## Calculated densities of states near the Fermi level of crystals of space group P3m1 that contain silicon

For 13 crystals of space group P3m1 that contain silicon, the densities of states near the Fermi level were calculated with LDA in GPAW. The results follow. All structures had been relaxed with PBE before these calculations. Mean atomic mass is determined by the formula and was not calculated.

\begin{tabular}{lrr}
\hline
crystal & DOS within 0.2 eV of the Fermi level (states/eV per atom) & mean atomic mass (u) \\
\hline
Si3Ge4Pb & 0.157 & 73 \\
Si2GeC & 0.242 & 35 \\
TaSi4C5 & 0.291 & 35 \\
NiPtSi & 0.398 & 94 \\
TaSiC2 & 0.227 & 58 \\
ZnSiBi2 & 0.341 & 128 \\
Ni2RuMo3Si3 & 0.317 & 66 \\
Si3GeC2 & 0.225 & 30 \\
VSiC2 & 0.455 & 26 \\
CuSi2P3 & 0.343 & 35 \\
Si5Sn3 & 0.230 & 62 \\
NbSiC2 & 0.259 & 36 \\
Si2C & 0.193 & 23 \\
\hline
\end{tabular}

VSiC2 shows the highest density of states near the Fermi level of the set, 0.455 states/eV per atom, and Si3Ge4Pb the lowest, 0.157 states/eV per atom. Knowing the mean atomic mass of a crystal in this table says little about its density of states near the Fermi level.